## A look at density of states near the Fermi level and surface energy in films with (10-10) faces that contain oxygen

For 6 films with (10-10) faces that contain oxygen, the density of states near the Fermi level and surface energy shown below come from calculations with PBE, run in Quantum ESPRESSO 7.5.

```
crystal         crystal structure    film  DOS within 0.2 eV of the Fermi level (states/eV per atom)  surface energy (J/m²)
Ti2O(10-10)             CdI2 type  10.3 Å                                                       1.25                    2.6
Zr2CO(10-10)                 R-3m   4.7 Å                                                       0.67                    2.3
TiO(10-10)                  P-62m  11.6 Å                                                       0.62                    1.9
Nb2CO(10-10)                 R-3m   5.5 Å                                                       0.50                    1.9
Hf2CO(10-10)                 R-3m   3.8 Å                                                       0.47                    2.2
Ta2NbO6(10-10)              P-3m1   6.3 Å                                                       0.42                    0.4
```

- By and large, the higher the surface energy, the higher the density of states near the Fermi level.
- The tendency has exceptions, among them Hf2CO(10-10) and TiO(10-10). Although the surface energy of Hf2CO(10-10) is higher, at 2.2 J/m² against 1.9 J/m², its density of states near the Fermi level is lower: 0.47 states/eV per atom against 0.62 states/eV per atom.
- Looking at surface energy alone, Ti2O(10-10) leads with 2.6 J/m², and Ta2NbO6(10-10) trails with 0.4 J/m².